## Summary of elastic constant C11, maximum zone-centre phonon frequency without LO shift and Debye temperature in crystals that contain cobalt

For 12 crystals that contain cobalt, elastic constant C11, maximum zone-centre phonon frequency without LO shift and Debye temperature were calculated with PET-OMat-S in UPET and are tabulated below.

\begin{tabular}{lrrrr}
\hline
crystal & structure & C11 (GPa) & max. phonon at Γ, no LO shift (cm⁻¹) & elastic Debye temperature (K) \\
\hline
TiTaCo9W & P3m1 & 412.6 & 279.2 & 481 \\
CoNi2Pd & R3m & 320.0 & 278.6 & 426 \\
Co5Ni2Cu & P3m1 & 302.1 & 283.4 & 458 \\
CoRh & WC type & 300.8 & 256.2 & 449 \\
MnCoNi2 & P3m1 & 296.9 & 279.7 & 473 \\
Hf3Co3SiGe2 & P-6 & 247.2 & 400.3 & 362 \\
CoNi2Cu & I-4m2 & 243.3 & 278.0 & 437 \\
Zr3Co3SiGe2 & P-6 & 228.4 & 395.6 & 416 \\
Nb2CoNi2Si4 & P3m1 & 213.6 & 354.8 & 400 \\
ZnCo & NiAs type & 204.6 & 266.6 & 348 \\
LaMg2Co9 & R-3m & 153.2 & 290.7 & 327 \\
SrCoF6 & R-3m & 58.9 & 581.8 & 274 \\
\hline
\end{tabular}

Of all entries, TiTaCo9W has the highest elastic constant C11, at 412.6 GPa, and SrCoF6 the lowest, at 58.9 GPa. Crystals whose elastic constant C11 is higher tend to have a higher Debye temperature as well. Compared with MnCoNi2, CoNi2Pd has a higher elastic constant C11 (320.0 GPa, 296.9 GPa) and still a lower Debye temperature (426 K, 473 K).